**Films that contain titanium: minimum direct gap, ionisation energy and electron affinity**

Entries: 8 films that contain titanium. For each, minimum direct gap, ionisation energy and electron affinity as calculated with HSEsol (unnamed code). Input structures: relaxed with PBEsol.

```json
[
  {"crystal": "TiPtSi(010)", "crystal structure": "Pnma", "film": "3.8 Å", "minimum direct gap (eV)": 0.21, "ionisation energy (eV)": 4.58, "electron affinity (eV)": 4.37},
  {"crystal": "Hf2Ti2TeO7(100)", "crystal structure": "–", "film": "12 Å, Te at the surface", "minimum direct gap (eV)": 1.25, "ionisation energy (eV)": 5.44, "electron affinity (eV)": 4.20},
  {"crystal": "ZrTiPb2O6(010)", "crystal structure": "Amm2", "film": "4.0 Å", "minimum direct gap (eV)": 2.51, "ionisation energy (eV)": 5.75, "electron affinity (eV)": 3.27},
  {"crystal": "HfTiO4(001)", "crystal structure": "P-42_1m", "film": "18.5 Å", "minimum direct gap (eV)": 4.03, "ionisation energy (eV)": 6.01, "electron affinity (eV)": 1.98},
  {"crystal": "Hf2Ti2SeO7(100)", "crystal structure": "–", "film": "12 Å, Se at the surface", "minimum direct gap (eV)": 2.28, "ionisation energy (eV)": 6.54, "electron affinity (eV)": 4.27},
  {"crystal": "Ti3Se2O4(001)", "crystal structure": "–", "film": "7 Å, Se at the surface", "minimum direct gap (eV)": 1.42, "ionisation energy (eV)": 6.76, "electron affinity (eV)": 5.34},
  {"crystal": "Ti3S2O4(001)", "crystal structure": "–", "film": "7 Å, S at the surface", "minimum direct gap (eV)": 2.00, "ionisation energy (eV)": 7.57, "electron affinity (eV)": 5.57},
  {"crystal": "TiO2(110)", "crystal structure": "–", "film": "12 Å, O at the surface", "minimum direct gap (eV)": 3.77, "ionisation energy (eV)": 7.84, "electron affinity (eV)": 4.09}
]
```

In most rows a larger minimum direct gap goes with a smaller electron affinity. Ti3S2O4(001) and TiPtSi(010) go against the trend. Minimum direct gap: 2.00 eV and 0.21 eV. Electron affinity: 5.57 eV and 4.37 eV, so the electron affinity of Ti3S2O4(001) is larger. Crystals that contain hafnium: 3, mean electron affinity 3.48 eV. All others: mean 4.53 eV.